### Table of density, formation energy and lattice parameter c for crystals of the WC type

The following 12 crystals of the WC type were calculated with PET-OMat-S. The program was UPET 0.3.1. The table shows their density, formation energy and lattice parameter c. The mean atomic mass depends only on the formula. It is therefore not an outcome of the calculations.

| crystal | density (g/cm³) | formation energy (eV/atom) | mean atomic mass (u) | c (Å) |
|---|---|---|---|---|
| NiMo | 9.572 | 0.146 | 77.3 | 4.26 |
| RhRu | 12.184 | 0.032 | 102.0 | 4.32 |
| AlW | 11.161 | 0.007 | 105.4 | 4.47 |
| IrRu | 17.226 | -0.026 | 146.6 | 4.35 |
| TiIn | 6.702 | -0.028 | 81.3 | 4.85 |
| AlCu | 5.553 | -0.147 | 45.3 | 4.07 |
| WN | 15.851 | -0.209 | 98.9 | 2.94 |
| LiHg | 8.350 | -0.274 | 103.8 | 4.29 |
| TaAs | 12.052 | -0.514 | 127.9 | 3.49 |
| ZrN | 7.022 | -1.433 | 52.6 | 2.92 |
| HfN | 13.328 | -1.446 | 96.2 | 2.91 |
| TiN | 5.209 | -1.468 | 30.9 | 2.69 |

Crystals with a larger lattice parameter c tend to have a higher formation energy as well. The rule is not strict. Compare TiIn and NiMo. The lattice parameter c of TiIn is larger, at 4.85 Å against 4.26 Å. Yet its formation energy is lower: -0.028 eV/atom against 0.146 eV/atom. Among these crystals, the lattice parameter c of TiIn is largest, namely 4.85 Å. That of TiN is smallest, namely 2.69 Å.